Here we compare 11 carbon interstitials. For each, the table gives the defect formation energy and maximum shift of a host atom. These were calculated with r2SCAN, using the unnamed plane-wave code.

| crystal | crystal structure | defect | defect formation energy (eV) | max. shift of a host atom (Å) |
|---|---|---|---|---|
| ZrTiH2 | Pmmm | C interstitial, cell of 33 atoms | −0.57 | 0.1 |
| Pd | fcc | C interstitial, cell of 28 atoms | 0.30 | 0.0 |
| ThAl3 | P6_3/mmc | C interstitial, cell of 25 atoms | 0.82 | 0.1 |
| Ti3Ta3Al2C4 | P3m1 | C interstitial, cell of 49 atoms | 0.84 | 0.2 |
| ZrAl3 | I4/mmm | C interstitial, cell of 41 atoms | 1.40 | 0.2 |
| ThZn4 | I4/mmm | C interstitial, −1.5% biaxial strain in the (001) plane, cell of 26 atoms | 1.43 | 0.2 |
| Al4CuPt | R-3m | C interstitial, cell of 25 atoms | 2.40 | 0.7 |
| Be12Pt | I4/mmm | C interstitial, cell of 53 atoms | 3.31 | 0.5 |
| RuSi | CsCl type | C interstitial, cell of 33 atoms | 3.94 | 0.3 |
| ZrN | rock salt | C interstitial, cell of 33 atoms | 4.03 | 1.4 |
| C | diamond | C interstitial, cell of 55 atoms | 12.26 | 0.6 |

- Of all crystals in the table, the C interstitial in ZrN has the largest maximum shift of a host atom, at 1.4 Å. The smallest maximum shift of a host atom belongs to the C interstitial in Pd, at 0.0 Å.
- The defect formation energy and the maximum shift of a host atom tend to go together. A higher defect formation energy mostly comes with a larger maximum shift of a host atom.
- An exception appears with the C interstitial in RuSi and the C interstitial in Al4CuPt. Of the two, the C interstitial in RuSi has the higher defect formation energy: 3.94 eV versus 2.40 eV. Its maximum shift of a host atom, however, is smaller: 0.3 Å versus 0.7 Å.